The volume per atom and effective hole mass given here for 6 crystals that contain niobium came from PBE+D3(BJ) calculations run in VASP.

| crystal | structure | volume per atom (Å³) | hole mass (mₑ) |
|---|---|---|---|
| Nb2O5 | P2_1/m | 12.8 | 3.9 |
| NbAuSe2O7 | Cmcm | 14.2 | 2.2 |
| NbSbF8 | Cmmm | 14.5 | 1.7 |
| NaNbSb2O6 | P4mm | 14.4 | 1.1 |
| LiNbSb2O6 | P4mm | 14.4 | 1.0 |
| NbPS4 | Cm | 17.7 | 0.7 |

Nb2O5 came out with the largest effective hole mass (3.9 mₑ), while NbPS4 had the smallest (0.7 mₑ). In most pairs of crystals, the one with the larger effective hole mass had the smaller volume per atom. An example that did not follow was NbSbF8 against LiNbSb2O6. The effective hole mass was 1.7 mₑ for NbSbF8 and 1.0 mₑ for LiNbSb2O6, yet the volume per atom of NbSbF8 (14.5 Å³) was larger than that of LiNbSb2O6 (14.4 Å³). The 3 crystals that contain antimony had a mean effective hole mass of 1.3 mₑ, the others one of 2.3 mₑ.